**Summary of minimum optical phonon frequency, density, maximum zone-centre phonon frequency without LO shift and volume per atom for crystals of space group Amm2**

The table lists the minimum optical phonon frequency, density, maximum zone-centre phonon frequency without LO shift and volume per atom of 19 crystals of space group Amm2, calculated with PET-OMat-S in UPET 0.3.1.

```
crystal      min. optical phonon at Γ (cm⁻¹)  density (g/cm³)  max. phonon at Γ, no LO shift (cm⁻¹)  volume per atom (Å³)
InPdSn                                  66.3             8.54                                   137                22.041
In3Cu2Sn                                25.3             7.61                                   166                21.476
Ga3InSb4                                30.7             5.32                                   200                31.661
Zn4AlGa7                               -29.4             5.68                                   219                18.904
NiCu5Sn2                                79.4             9.02                                   223                14.131
Zn3GaNi3As                              32.1             8.10                                   244                13.238
CoCu                                    92.4             8.96                                   267                11.346
LiBiS2                                -102.5             5.09                                   363                22.846
CoNi2Cu3P3                              87.4             7.20                                   374                11.792
Ni2Pd3PtSi3                             87.0             9.83                                   383                13.445
ZrHf3N2                                 45.2            11.55                                   508                15.686
Zr3Ta2CN4                               69.3             9.77                                   572                11.961
ZrGeO3                                -224.5             4.84                                   595                14.549
VW2N3                                  109.6            12.97                                   610                 9.829
Ta2Nb3CN4                              100.4            10.54                                   640                11.163
ZrHf2Cr3N6                             101.0             8.98                                   691                10.609
ScTaPb2O6                               44.0             8.60                                   722                14.218
NbMnC2                                  32.7             7.43                                   791                 9.604
YIrC2                                  137.6             9.31                                  1303                13.610
```

On the whole, the minimum optical phonon frequency is higher where the density is higher, although the tendency is not strict. An exception is seen for ZrHf3N2 and CoCu: ZrHf3N2 has the higher density of the two (11.55 g/cm³ against 8.96 g/cm³), yet its minimum optical phonon frequency is lower (45.2 cm⁻¹ against 92.4 cm⁻¹). Of the crystals listed, VW2N3 has the highest density, at 12.97 g/cm³, and ZrGeO3 the lowest, at 4.84 g/cm³. Negative entries in the phonon frequency table stand for imaginary frequencies, which indicate that the structure is not stable in the form given.